## Films that contain oxygen and their calculated electron affinity, minimum direct gap and ionisation energy

Calculated values of the electron affinity, minimum direct gap and ionisation energy are reported for 14 films that contain oxygen. All calculations were performed with SIESTA 5.4.2 at the LDA level. Structural relaxation was performed separately, using HSE06, before the properties were computed.

| crystal | crystal structure | film | electron affinity (eV) | minimum direct gap (eV) | ionisation energy (eV) |
|---|---|---|---|---|---|
| ScTaO4(110) | P2/c | 3.7 Å | 3.4 | 3.66 | 7.0 |
| ZrGeO4(101) | I4_1/a | 4.4 Å | 4.0 | 3.23 | 7.1 |
| Ga2O3(010) | Pbcn | 5.0 Å | 5.5 | 1.25 | 6.8 |
| BaMoO4(001) | I4_1/a | 12.6 Å | 2.9 | 3.96 | 6.9 |
| SrCa4O5(010) | C2/m | 6.8 Å | 0.8 | 2.53 | 3.4 |
| TaGaO4(001) | P2/c | 12.4 Å | 4.2 | 2.84 | 7.0 |
| TaNO(110) | P2_1/c | 10.5 Å | 3.8 | 1.74 | 5.5 |
| CaAl2O4(010) | P2_1/m | 9.4 Å | 1.4 | 4.33 | 5.7 |
| HfO2(110) | Pca2_1 | 10.9 Å | 2.0 | 4.05 | 5.9 |
| ZnGeO3(10-11) | R-3 | 16.5 Å | 5.3 | 1.80 | 7.1 |
| CuScO2(11-20) | R-3m | 4.8 Å | 2.3 | 2.09 | 4.4 |
| SrO2(100) | Cmcm | 7.7 Å | 1.1 | 2.85 | 3.9 |
| ScHfTaO6(100) | P4_2nm | 9.6 Å | 4.4 | 3.48 | 7.9 |
| Li3AlGa2O6(010) | Cm | 9.2 Å | 4.4 | 1.88 | 6.3 |

A broad positive correlation between electron affinity and ionisation energy is observed, with a larger electron affinity mostly going together with a higher ionisation energy. One counterexample is found in Ga2O3(010), whose electron affinity is larger than that of ZrGeO4(101) (5.5 eV against 4.0 eV) while its ionisation energy is lower (6.8 eV against 7.1 eV). The trend is also broken by Li3AlGa2O6(010) and ScTaO4(110), since the electron affinity of Li3AlGa2O6(010) (4.4 eV) is larger than that of ScTaO4(110) (3.4 eV), while the ionisation energy of Li3AlGa2O6(010) (6.3 eV) is lower than that of ScTaO4(110) (7.0 eV). The 3 crystals that contain gallium show a mean electron affinity of 4.7 eV, compared with 2.9 eV for the remaining ones.